# Calculated distance to the site's neighbours and change in volume per atom: point defects in crystals that contain silicon

What the table holds is the distance to the site's neighbours and change in volume per atom of 12 point defects in crystals that contain silicon, and every value comes from a PET-OMat-S calculation run in UPET.

```
crystal     crystal structure                      defect  mean distance to neighbours (Å)  change in volume (%)
Ti4Si3Ge                 P2/m                    6.25% Ta                           2.8294                  0.60
ZnCu2SiSe4             Pmn2_1  Sb-doped, cell of 32 atoms                           2.6955                  3.13
Si2Ge13Sn                P3m1                    2.56% In                           2.6227                  0.99
Si3Ge2Sn                 P3m1  In-doped, cell of 24 atoms                           2.5993                  2.66
BaSi2                  P4_332  Al-doped, cell of 48 atoms                           2.5269                  0.46
Mn3Si                   Fm-3m                    8.33% Co                           2.4345                  0.08
Ca2Si3C                   R32   P-doped, cell of 24 atoms                           2.4148                  5.03
SiGe6C                   P3m1  Mn-doped, cell of 32 atoms                           2.3570                 -0.25
In2Si2O7                 C2/m   S-doped, cell of 44 atoms                           2.0917                  2.48
Si3N4                    P31c  Ag-doped, cell of 56 atoms                           2.0733                  1.75
LaNbSi2O8               I-4m2  In-doped, cell of 36 atoms                           2.0141                  4.66
MgSiN2                    R3m                     7.14% C                           1.7429                  0.99
```

There is no obvious connection in this table between the change in volume per atom of a crystal and its distance to the site's neighbours.